This file holds density of states near the Fermi level and Fermi velocity for 14 crystals of two elements. The values come from rev-vdW-DF2 calculations run in Quantum ESPRESSO. The structures used here come from an earlier relaxation with PBEsol. The mean atomic mass is not a calculated result. It follows from the formula.

| crystal | structure | DOS within 0.2 eV of the Fermi level (states/eV per atom) | mean Fermi velocity (×10⁵ m/s) | mean atomic mass (u) |
|---|---|---|---|---|
| ZrAg | CsCl type | 1.480 | 3.0 | 100 |
| TiW2 | CdI2 type | 1.049 | 3.8 | 139 |
| ZrAg | R-3m | 1.038 | 3.8 | 100 |
| RuMo | WC type | 0.894 | 5.2 | 99 |
| ZrAg | P4/nmm | 0.560 | 5.0 | 100 |
| ZnN2 | I4/mmm | 0.552 | 5.6 | 31 |
| InP | rock salt | 0.524 | 7.5 | 73 |
| MgN2 | I4/mmm | 0.514 | 4.2 | 17 |
| W2Mo | CdI2 type | 0.502 | 8.0 | 155 |
| SrN2 | I4/mmm | 0.499 | 5.2 | 39 |
| NbW2 | CdI2 type | 0.450 | 8.3 | 154 |
| TaW2 | CdI2 type | 0.432 | 7.9 | 183 |
| ZrN | rock salt | 0.328 | 10.3 | 53 |
| Al3Ni | R-3m | 0.311 | 6.9 | 35 |

As a rule of thumb, a higher density of states near the Fermi level comes with a lower Fermi velocity in this table. Some crystals do not follow it. InP is an exception. Its density of states near the Fermi level is higher than that of SrN2 (0.524 states/eV per atom against 0.499 states/eV per atom). Yet its Fermi velocity is higher: 7.5 ×10⁵ m/s against 5.2 ×10⁵ m/s.